# Point defects in crystals that contain indium: calculated distance to the site's neighbours, density of states near the Fermi level and change in volume per atom

Here we give the distance to the site's neighbours, density of states near the Fermi level and change in volume per atom for 6 point defects in crystals that contain indium. These are calculated values, obtained with HSE12s in the unnamed code.

| crystal | crystal structure | defect | mean distance to neighbours (Å) | DOS within 0.4 eV of the Fermi level (states/eV per atom) | change in volume (%) |
|---|---|---|---|---|---|
| Ti3In | P6_3/mmc | Zn-doped, cell of 24 atoms | 2.88 | 0.80 | -1.30 |
| InRh | CsCl type | 25% Ni | 2.75 | 0.45 | -1.22 |
| InTe | rock salt | Bi-doped, cell of 32 atoms | 3.14 | 0.41 | 1.22 |
| Ti2InN | P6_3/mmc | Sn-doped, cell of 32 atoms | 2.99 | 0.38 | -0.13 |
| InNi | CsCl type | 25% Co | 2.72 | 0.24 | 3.12 |
| Hf4InN3 | P6_3/mmc | P-doped, cell of 48 atoms | 2.40 | 0.20 | 1.93 |

Crystals with a higher density of states near the Fermi level tend to have a smaller change in volume per atom, though not without exceptions. The trend has exceptions. Bi-doped InTe has a higher density of states near the Fermi level than Sn-doped Ti2InN (0.41 states/eV per atom against 0.38 states/eV per atom), yet its change in volume per atom, 1.22 %, is larger than that of Sn-doped Ti2InN, -0.13 %. Zn-doped Ti3In and InNi with 25% Co mark the lower and upper limits of the change in volume per atom, with -1.30 % and 3.12 % respectively.